# Results for point defects in crystals that contain tellurium: distance to the site's neighbours and change in volume per atom

The table lists the distance to the site's neighbours and change in volume per atom of 16 point defects in crystals that contain tellurium, which we calculate with PBE in Quantum ESPRESSO.

| crystal | crystal structure | defect | mean distance to neighbours (Å) | change in volume (%) |
|---|---|---|---|---|
| AlCuTe2 | P3m1 | 25% Cl | 2.8293 | −5.221 |
| Zn2CdTe3 | P3m1 | 16.7% As | 2.5846 | −4.303 |
| Zn3Cd2Te3Se2 | R3m | 16.7% P | 2.5160 | −3.862 |
| ZnCdTeSe | P3m1 | P-doped, cell of 36 atoms | 2.3907 | −2.324 |
| Cd4Te3Se | P3m1 | P-doped, cell of 32 atoms | 2.5393 | −2.189 |
| ZnHg6Te6Se | R3m | 5.56% P | 2.4373 | −1.956 |
| Cd3Hg4Te7 | R3m | 4.76% P | 2.5411 | −1.748 |
| HgTe | zinc blende | 25% Sb | 2.7891 | −1.433 |
| ZnCd3Te3Se | R3m | Ga-doped, cell of 32 atoms | 2.7627 | −0.023 |
| RuTe2 | Pa-3 | Bi-doped, cell of 24 atoms | 2.7861 | 0.728 |
| CoTe2 | Pnnm | 25% Ni | 2.6377 | 0.851 |
| GeSn2Te2Se | Cm | 25% I | 3.2431 | 1.070 |
| Cd2HgTe2S | P3m1 | I-doped, cell of 24 atoms | 3.1273 | 1.754 |
| Cd4TeSe3 | P3m1 | I-doped, +2.4% biaxial strain in the (0001) plane, cell of 32 atoms | 3.1014 | 1.812 |
| ZnHgTeSe | Pmm2 | 25% I | 3.0280 | 3.245 |
| Cd5TeSe4 | I-4m2 | 25% Bi | 2.9662 | 5.223 |

The largest value of the distance to the site's neighbours belongs to GeSn2Te2Se with 25% I (3.2431 Å) and the smallest to P-doped ZnCdTeSe (2.3907 Å). In most cases a larger change in volume per atom comes with a larger distance to the site's neighbours. A comparison of Cd3Hg4Te7 with 4.76% P and AlCuTe2 with 25% Cl runs against this tendency. Cd3Hg4Te7 with 4.76% P has the larger change in volume per atom of the two (−1.748 % against −5.221 %), while its distance to the site's neighbours (2.5411 Å) is smaller than that of AlCuTe2 with 25% Cl (2.8293 Å). The 6 crystals that contain zinc have a mean distance to the site's neighbours of 2.6199 Å, and the others have one of 2.8561 Å.